The Fermi velocity and degree of spin polarisation near the Fermi level of crystals that contain arsenic

Calculations with PBEsol, carried out in GPAW, give the Fermi velocity and degree of spin polarisation near the Fermi level of the 12 crystals that contain arsenic listed below. No calculation is needed for the mean atomic mass, which is given by the formula.

| crystal | mean Fermi velocity (×10⁵ m/s) | mean atomic mass (u) | degree of spin polarisation (%) |
|---|---|---|---|
| MnWAsP (P3m1) | 3.48 | 86.17 | 1.1 |
| MnMoAsP (P3m1) | 3.27 | 64.20 | 2.5 |
| Mn2AsN (P-6m2) | 2.31 | 49.70 | 5.0 |
| MnCrAsP (P3m1) | 2.99 | 53.21 | 6.2 |
| CrNiAs2 (P-3m1) | 3.73 | 65.13 | 6.7 |
| Mn2AsP (P-6m2) | 3.09 | 53.94 | 19.8 |
| Mn2SbAs (P-6m2) | 3.15 | 76.64 | 23.8 |
| VMnPbAs (P3m1) | 1.84 | 97.00 | 38.0 |
| Fe2AsBr (P-6m2) | 2.16 | 66.63 | 45.0 |
| Fe2AsCl (P-6m2) | 1.95 | 55.52 | 45.3 |
| Fe2AsBr (R-3m) | 1.79 | 66.63 | 60.0 |
| ScVAs2 (R-3m) | 2.06 | 61.44 | 72.3 |

Of all the entries, ScVAs2 reaches the highest degree of spin polarisation near the Fermi level and MnWAsP the lowest degree of spin polarisation near the Fermi level, at 72.3 % and 1.1 % respectively. In most cases, a crystal with a higher degree of spin polarisation near the Fermi level has a lower Fermi velocity. An exception to the tendency is found in Mn2SbAs and Mn2AsN, where the degree of spin polarisation near the Fermi level is higher for Mn2SbAs (23.8 % versus 5.0 %) while the Fermi velocity of Mn2SbAs is higher (3.15 ×10⁵ m/s versus 2.31 ×10⁵ m/s). Another counterexample is provided by CrNiAs2 and MnMoAsP. With 6.7 %, CrNiAs2 has a higher degree of spin polarisation near the Fermi level than MnMoAsP, which has 2.5 %, but the Fermi velocity of CrNiAs2, 3.73 ×10⁵ m/s, is higher than that of MnMoAsP, 3.27 ×10⁵ m/s. Averaged over the 7 crystals that contain manganese, the degree of spin polarisation near the Fermi level is 13.8 %. For the remaining crystals the mean is 45.9 %.

It should be kept in mind that such calculations say nothing about whether every one of these crystals can be made. Some exist only on paper.